**Comparing change in volume per atom and substitution energy across chromium-doped crystals**

All of the numbers in the following table come from calculations with MACE-MPA-0, run in MACE. They give the change in volume per atom and substitution energy of 14 chromium-doped crystals.

| crystal | crystal structure | defect | change in volume (%) | substitution energy (eV) |
|---|---|---|---|---|
| Ti2ReB2 | P4/mbm | Cr-doped, cell of 30 atoms | -0.98 | 0.87 |
| AuSn | NiAs type | Cr-doped, cell of 32 atoms | -0.81 | 1.04 |
| NbN | WC type | Cr-doped, cell of 36 atoms | -0.81 | 1.86 |
| W | bcc | Cr-doped, cell of 32 atoms | -0.68 | 0.27 |
| Mo | bcc | Cr-doped, cell of 32 atoms | -0.61 | 0.30 |
| V15Ru | Pm-3m | Cr-doped, cell of 32 atoms | -0.46 | 0.03 |
| Al5Mo | R-3c | Cr-doped, cell of 48 atoms | -0.28 | 1.41 |
| Mo3Te4 | R-3 | Cr-doped, cell of 28 atoms | -0.28 | 0.50 |
| Co | hcp | Cr-doped, cell of 36 atoms | -0.15 | 0.38 |
| MnPt3 | Cu3Au type | Cr-doped, cell of 32 atoms | -0.11 | 0.64 |
| Cu2ZnSnS4 | I-42m | Cr-doped, cell of 40 atoms | 0.17 | 0.95 |
| AlNi | CsCl type | Cr-doped, cell of 32 atoms | 0.36 | 1.77 |
| HfMoN2 | P-6m2 | Cr-doped, cell of 36 atoms | 1.45 | -1.12 |
| NiTe2 | Pa-3 | Cr-doped, cell of 24 atoms | 2.07 | 0.30 |

If we sort the table by substitution energy, Cr-doped NbN comes out on top with 1.86 eV, and Cr-doped HfMoN2 sits at the bottom with -1.12 eV. It is worth checking whether the substitution energy and the change in volume per atom are related, but in this table there is no clear connection between them. In this example the defects carry no charge, and their energies are for atoms exchanged with the pure elements.